The table that follows gathers 18 crystals that contain gallium together with their minimum direct gaps. The values are not measured but calculated, with optB88-vdW as implemented in SIESTA 5.4.2. I did not relax the structures with the method used for the properties but beforehand, with PBE+D3(BJ). Note that only the mean atomic mass is not calculated here: it is determined by the formula.

```
crystal              mean atomic mass (u)  minimum direct gap (eV)
Ga8Te2Se3S3 (P3m1)                  71.63                    0.179
Ga3InTe4 (P3m1)                    104.30                    0.221
GaInTeSe (P3m1)                     97.78                    0.259
Ga4TeSeS2 (P3m1)                    68.70                    0.299
GaInSe2 (R3m)                       85.62                    0.306
GaSb3Te3Se3 (P3m1)                 105.47                    0.311
Ga3InSe4 (P3m1)                     79.98                    0.482
AlGa3B4P4N4 (P-6m2)                 28.71                    0.496
GaInSeS (P3m1)                      73.89                    0.536
GaInSeS (P-6m2)                     73.89                    0.549
GaB3AsN3 (Pmm2)                     27.39                    1.016
Ga2SeS (P-6m2)                      62.62                    1.045
Ga2SeS (P3m1)                       62.62                    1.144
GaB3PN3 (P3m1)                      21.89                    1.160
GaS (P6_3/mmc)                      50.89                    1.569
AlGaSeS (P3m1)                      51.93                    1.698
GaB3PN3 (Pmm2)                      21.89                    1.734
AlGaBN3 (P6_3mc)                    24.92                    1.794
```

On the whole, crystals with a larger minimum direct gap have a lower mean atomic mass, although there are exceptions. Consider GaSb3Te3Se3 and Ga8Te2Se3S3. The minimum direct gap is 0.311 eV for GaSb3Te3Se3 and 0.179 eV for Ga8Te2Se3S3, so GaSb3Te3Se3 has the larger minimum direct gap. Its mean atomic mass, however, is higher: 105.47 u, as against 71.63 u. No crystal in the table exceeds AlGaBN3 in minimum direct gap (1.794 eV), and none falls below Ga8Te2Se3S3 (0.179 eV).